Calculations with PBEsol+D3 in GPAW 26.7.0 were carried out for 12 single layers. The table lists the resulting minimum direct gap, ionisation energy and electron affinity. All calculations used structures previously relaxed at the PBE+D3(BJ) level.

| crystal | minimum direct gap (eV) | ionisation energy (eV) | electron affinity (eV) |
|---|---|---|---|
| In2PBr | 0.9 | 5.308 | 5.061 |
| Sb2Te2Se | 1.0 | 4.801 | 4.106 |
| Bi3SbTe6 | 1.2 | 5.080 | 4.137 |
| Sb2S3 | 1.3 | 5.999 | 4.713 |
| GeS2 | 1.6 | 5.599 | 4.207 |
| SnS2 | 1.8 | 6.693 | 5.164 |
| BiSbI6 | 2.4 | 6.003 | 3.716 |
| BiI3 | 2.6 | 6.483 | 3.985 |
| InClO | 2.9 | 7.683 | 5.052 |
| SiS2 | 3.4 | 6.483 | 3.312 |
| CdCl2 | 4.0 | 8.042 | 4.035 |
| BaSnF4 | 4.4 | 5.610 | 1.457 |

- As a rule, where the ionisation energy was higher, the minimum direct gap was larger too.
- The trend did not hold for SnS2 compared with BaSnF4. Although SnS2 had the higher ionisation energy (6.693 eV versus 5.610 eV), its minimum direct gap (1.8 eV) was smaller than that of BaSnF4 (4.4 eV).
- Averaged over the 4 crystals that contain antimony, the ionisation energy was 5.471 eV. For the rest it was 6.488 eV.
- GeS2 and BaSnF4 had nearly the same ionisation energy (5.599 eV and 5.610 eV) but clearly different minimum direct gap: 1.6 eV against 4.4 eV.